What follows are the calculated band gap and ionisation energy of 15 films that contain zinc. The method was LDA, and the program was GPAW.

```
crystal               crystal structure                     film  band gap (eV)  ionisation energy (eV)
ZnCdSb3I(010)                        Cc                    5.0 Å          0.820                   4.518
MgZn2O3(100)                       C2/m                   13.4 Å          0.532                   4.908
Zn2AsBr(11-20)                      R3m                   10.1 Å          0.690                   5.175
ZnCd2Te2S(010)                     Imm2                    6.5 Å          0.837                   5.205
Zn2Ge2As3P(110)                       –    8 Å, P at the surface          0.379                   5.234
ZnSnP2(110)                       I-42d                    7.9 Å          0.557                   5.302
ZnGeAs2(110)                      I-42d                    4.0 Å          0.960                   5.536
Zn2TeSe(11-20)                     P3m1                    8.2 Å          1.916                   5.683
ZnGeN2(100)                      Pna2_1                   13.5 Å          1.094                   5.714
ZnSe(110)                   zinc blende                    5.9 Å          1.805                   5.803
ZnCdO2(11-20)                       R3m                   10.0 Å          0.654                   5.971
MgZn3O4(11-20)                     P3m1                    8.0 Å          1.685                   6.077
Zn5Be15Te2S18(11-20)                  –   9 Å, Te at the surface          2.219                   6.151
MgZnSe2(11-20)                      R3m                    4.0 Å          2.664                   6.261
ZnCd2Sn3O9(0001)                      –  15 Å, Zn at the surface          1.576                   7.266
```

The ionisation energy is highest for ZnCd2Sn3O9(0001) (7.266 eV) and lowest for ZnCdSb3I(010) (4.518 eV). There is a clear tendency here. The ionisation energy is usually higher when the band gap is larger. The tendency does not hold for ZnCdSb3I(010) and Zn2Ge2As3P(110). Of the two, ZnCdSb3I(010) has the larger band gap, at 0.820 eV compared with 0.379 eV. But its ionisation energy of 4.518 eV is lower than the 5.234 eV of Zn2Ge2As3P(110).